# Table of gap between filled and empty levels and maximum atomic spin moment for nickel-doped crystals

In this experiment 12 nickel-doped crystals were calculated with r2SCAN in the unnamed plane-wave code, and their gap between filled and empty levels and maximum atomic spin moment are set out below.

| crystal | crystal structure | defect | gap between filled and empty levels (eV) | max. spin moment of an atom (μB) |
|---|---|---|---|---|
| LiAuF6 | R-3 | Ni-doped, cell of 32 atoms | 0.057 | 0.43 |
| GaCuSe2 | I-42d | Ni-doped, cell of 40 atoms | 0.000 | 1.30 |
| Li2O | Pnma | Ni-doped, cell of 48 atoms | 1.666 | 0.93 |
| CuPN2 | I-42d | Ni-doped, cell of 64 atoms | 1.295 | 0.89 |
| BaCu2O2 | I4_1/amd | Ni-doped, cell of 30 atoms | 1.005 | 0.89 |
| Zn2CdO3 | Cmc2_1 | Ni-doped, cell of 24 atoms | 0.000 | 1.61 |
| Al2O3 | R-3c | Ni-doped, cell of 70 atoms | 0.453 | 2.04 |
| CuInS2 | I-42d | Ni-doped, cell of 40 atoms | 0.000 | 1.35 |
| LiTaO3 | R3c | Ni-doped, cell of 40 atoms | 0.000 | 0.19 |
| BN | wurtzite | Ni-doped, cell of 72 atoms | 0.989 | 1.60 |
| Ba2CuO2F | R-3m | Ni-doped, cell of 42 atoms | 0.000 | 0.83 |
| AlN | zinc blende | Ni-doped, cell of 54 atoms | 1.361 | 1.74 |

No crystal in the table exceeds Ni-doped Al2O3 in maximum atomic spin moment (2.04 μB), and none falls below Ni-doped LiTaO3 (0.19 μB). Whether the maximum atomic spin moment is high or low tells little about the gap between filled and empty levels of these crystals. For Ni-doped Zn2CdO3 and Ni-doped BN the maximum atomic spin moment is nearly equal (1.61 μB, 1.60 μB), while the gap between filled and empty levels differs markedly (0.000 eV, 0.989 eV).